For 11 crystals of space group R3m the calculated Fermi velocity and density of states near the Fermi level are given below. The calculations used LDA and were run in FLEUR MaX-R8.1. All structures had first been relaxed using PBE. The mean atomic mass is not a calculated result. It follows directly from the formula.

```
crystal   mean atomic mass (u)  mean Fermi velocity (×10⁵ m/s)  DOS within 0.2 eV of the Fermi level (states/eV per atom)
VGe2B                       52                             2.0                                                       0.90
VNiF                        43                             2.5                                                       1.00
TiTaVC                      73                             2.6                                                       1.04
TiAl2Ag                     52                             2.9                                                       0.69
BaHfGeCl                   106                             3.4                                                       0.63
ZrMoCN                      53                             4.9                                                       0.39
TaNbSiC                     78                             5.0                                                       0.67
TaGe2B                      84                             5.1                                                       0.77
CaHfPN                      66                             5.7                                                       0.17
NbGe2B                      62                             6.4                                                       0.34
SnPbBiP                    141                             7.0                                                       0.42
```

The highest Fermi velocity in the table belongs to SnPbBiP (7.0 ×10⁵ m/s), the lowest to VGe2B (2.0 ×10⁵ m/s). On the whole, the Fermi velocity falls as the density of states near the Fermi level rises: where the density of states near the Fermi level is higher, the Fermi velocity is mostly lower. For TaGe2B and BaHfGeCl the order is different: TaGe2B has the higher density of states near the Fermi level (0.77 states/eV per atom versus 0.63 states/eV per atom), while its Fermi velocity (5.1 ×10⁵ m/s) is higher than that of BaHfGeCl (3.4 ×10⁵ m/s). Comparing TiTaVC with VGe2B gives one more exception. The Fermi velocity of TiTaVC is higher than that of VGe2B (2.6 ×10⁵ m/s and 2.0 ×10⁵ m/s), even though TiTaVC has the higher density of states near the Fermi level (1.04 states/eV per atom and 0.90 states/eV per atom). For VGe2B 2.0 ×10⁵ m/s, NbGe2B 6.4 ×10⁵ m/s, TaGe2B 5.1 ×10⁵ m/s, only one element changes, moving down a group, but the Fermi velocity does not follow a single direction. Taking the 3 crystals that contain vanadium separately, their mean Fermi velocity comes to 2.4 ×10⁵ m/s, while the others average 5.0 ×10⁵ m/s.